**Minimum direct gaps for a set of crystals that contain tin**

For 10 crystals that contain tin, minimum direct gaps were computed at the PW91 level using GPAW 26.7.0 and are summarized in the table. The calculations used structures relaxed at the PBE level. The mean atomic mass column is obtained from composition alone, not from the calculations.

| crystal | mean atomic mass (u) | minimum direct gap (eV) |
|---|---|---|
| SnSiO4 (Cc) | 35.13 | 2.98 |
| SnSiO4 (P-6m2) | 35.13 | 2.60 |
| LaTiAlSnO6 (F-43m) | 42.85 | 2.16 |
| TiSnPb2O6 (Amm2) | 67.70 | 1.99 |
| ZrTiSn2O6 (Amm2) | 47.25 | 1.54 |
| Cs2SnPbICl5 (Pmmm) | 89.59 | 1.20 |
| Tl2SnPbICl5 (Pmmm) | 103.88 | 1.02 |
| TiPt2SnS8 (C2/m) | 67.77 | 0.68 |
| Ge3SnSe2S2 (Imm2) | 69.83 | 0.48 |
| BaAg2SnSe4 (I222) | 98.46 | 0.41 |

The largest minimum direct gap is found for SnSiO4 (Cc), the smallest minimum direct gap for BaAg2SnSe4. A higher mean atomic mass is mostly accompanied by a smaller minimum direct gap. Cs2SnPbICl5 deviates from this trend: its mean atomic mass (89.59 u) exceeds that of TiPt2SnS8 (67.77 u), yet its minimum direct gap (1.20 eV) is larger than that of TiPt2SnS8 (0.68 eV).